Below are the calculated shear modulus, Poisson's ratio and longitudinal speed of sound of 15 crystals of space group Pm that contain tin. All values come from PET-OMAD-S calculations in UPET.

```
crystal,shear modulus (GPa),Poisson's ratio,longitudinal speed of sound (km/s)
Si4GeSn2C5,104.3,0.2113,7.518
Si3Ge2SnN8,75.4,0.2863,7.426
ZnAl2SnN4,83.9,0.2855,7.385
ZnGa2SnN4,79.5,0.2837,6.435
HfSi3GeSnN8,48.0,0.3583,6.398
Sc2ZnSnN4,46.9,0.3470,6.345
ZnIn2SnN4,55.0,0.3179,5.541
Si3Ge3Sn2,31.8,0.2817,4.769
SiGe10Sn,35.5,0.2583,4.597
Si4Ge6SnPb,33.2,0.2742,4.589
SiSnPbC,31.6,0.3052,4.063
Cu2AgSn,32.8,0.3586,3.946
Cu2AgAuPd2Sn2,29.4,0.3835,3.687
Cd6Sn2TeSe7,25.7,0.3105,3.677
Ge6Sn2TeSe7,23.7,0.2646,3.532
```

Of the crystals listed, Si4GeSn2C5 has the highest longitudinal speed of sound (7.518 km/s) and Ge6Sn2TeSe7 the lowest (3.532 km/s). Crystals with a higher shear modulus mostly have a higher longitudinal speed of sound as well. Si4Ge6SnPb and Si3Ge3Sn2 run against this tendency. The shear modulus is 33.2 GPa for Si4Ge6SnPb and 31.8 GPa for Si3Ge3Sn2, but the longitudinal speed of sound of Si4Ge6SnPb, 4.589 km/s, is lower than that of Si3Ge3Sn2, 4.769 km/s. The longitudinal speed of sound decreases steadily down the group in the series ZnAl2SnN4 7.385 km/s, ZnGa2SnN4 6.435 km/s, ZnIn2SnN4 5.541 km/s. Crystals that contain nitrogen, 6 in this table, reach a mean longitudinal speed of sound of 6.588 km/s. The remaining crystals have a mean of 4.486 km/s.